# Density of states near the Fermi level and maximum atomic spin moment of point defects in crystals that contain sulfur

Values of density of states near the Fermi level and maximum atomic spin moment for 10 point defects in crystals that contain sulfur are given below. They were calculated with SIESTA at the LDA level. The geometries used here come from a prior PBEsol relaxation.

```
crystal       crystal structure                                       defect  DOS within 0.4 eV of the Fermi level (states/eV per atom)  max. spin moment of an atom (μB)
Na4MnSN2                 P4/mmm  Na vacancy (10-fold site), cell of 31 atoms                                                      0.457                               0.0
NbS2                          –             V-doped, sheet, cell of 36 atoms                                                      0.514                               0.0
Co2NiS4                  spinel           Ni-on-S antisite, cell of 28 atoms                                                      0.696                               0.1
Sr2CoCu2S2O2             I4/mmm                   Zn-doped, cell of 36 atoms                                                      0.329                               1.5
Nb3CrS6                  P6_322             N interstitial, cell of 41 atoms                                                      0.328                               2.4
Cr2CuS4                  spinel                   Pt-doped, cell of 28 atoms                                                      0.371                               2.7
Cr2FeS4                  spinel                   Co-doped, cell of 28 atoms                                                      0.633                               2.8
Cr4FeCuS8                 F-43m                                      6.25% P                                                      0.653                               2.8
In2FeS4                  spinel                    P-doped, cell of 28 atoms                                                      0.452                               3.2
CaFeSO                   P6_3mc                 Fe vacancy, cell of 31 atoms                                                      0.617                               3.5
```

Mean maximum atomic spin moment: 3.1 μB for the 4 crystals that contain iron, 1.1 μB for the rest. For these crystals, the maximum atomic spin moment and the density of states near the Fermi level appear unrelated.